**Calculated density of states near the Fermi level and defect formation energy of fluorine interstitials**

These are my PBEsol results from Quantum ESPRESSO for 8 fluorine interstitials, listing the density of states near the Fermi level and defect formation energy of each.

```
crystal  crystal structure                            defect  DOS within 0.4 eV of the Fermi level (states/eV per atom)  defect formation energy (eV)
RuO2              P4_2/mnm  F interstitial, cell of 25 atoms                                                      0.630                         1.805
Ta2F                  Fmmm  F interstitial, cell of 37 atoms                                                      0.636                        −0.856
ZnGeAsP                R3m  F interstitial, cell of 29 atoms                                                      0.136                        −1.529
ScAs             rock salt  F interstitial, cell of 33 atoms                                                      0.164                        −1.549
PbHCl             P6_3/mmc  F interstitial, cell of 25 atoms                                                      0.125                        −2.488
Si4GeC                P3m1  F interstitial, cell of 25 atoms                                                      0.180                        −2.529
Si2GeC                P3m1  F interstitial, cell of 37 atoms                                                      0.191                        −2.680
Si3Ge2C               P3m1  F interstitial, cell of 25 atoms                                                      0.194                        −3.109
```

I get the highest density of states near the Fermi level for the F interstitial in Ta2F, 0.636 states/eV per atom, and the lowest density of states near the Fermi level for the F interstitial in PbHCl, 0.125 states/eV per atom. For these entries the density of states near the Fermi level and the defect formation energy look unrelated, at least without a clear trend one way or the other.

I find almost equal density of states near the Fermi level values for the F interstitial in RuO2 and the F interstitial in Ta2F, 0.630 states/eV per atom and 0.636 states/eV per atom, but a clear gap in the defect formation energy, 1.805 eV against −0.856 eV. Averaged over the 4 crystals that contain germanium, the density of states near the Fermi level is 0.175 states/eV per atom. For the rest it is 0.389 states/eV per atom.

These are neutral defects. Their energies are for atoms exchanged with the pure elements.